**Table of minimum direct gap and mean nearest-neighbour distance for crystals that contain silicon**

The table lists the minimum direct gap and mean nearest-neighbour distance of 11 crystals that contain silicon, calculated with r2SCAN in VASP 6.6.1.

| crystal | minimum direct gap (eV) | mean nearest-neighbour distance (Å) |
|---|---|---|
| Si3Sn (P2/m) | 0.5 | 2.418 |
| SiGe11 (P3m1) | 0.5 | 2.441 |
| Si5Sn (P31m) | 0.8 | 2.386 |
| SiGe (Pmma) | 0.8 | 2.387 |
| HfSiC2 (R3m) | 1.6 | 1.965 |
| Si5SnC6 (P31m) | 2.8 | 1.904 |
| Ti2SiGeO8 (I-4) | 3.0 | 1.761 |
| Si2GeN4 (R3m) | 3.2 | 1.843 |
| SiC (P4_2/mnm) | 3.3 | 1.859 |
| BaSi6N8 (Imm2) | 4.2 | 1.783 |
| K6Si2O7 (P2_1/c) | 4.3 | 2.059 |

Crystals with a larger minimum direct gap mostly have a smaller mean nearest-neighbour distance. K6Si2O7 and Ti2SiGeO8 go against this tendency. K6Si2O7 has the larger minimum direct gap (4.3 eV against 3.0 eV), yet its mean nearest-neighbour distance is larger: 2.059 Å against 1.761 Å. The mean nearest-neighbour distance is largest for SiGe11, at 2.441 Å, and smallest for Ti2SiGeO8, at 1.761 Å.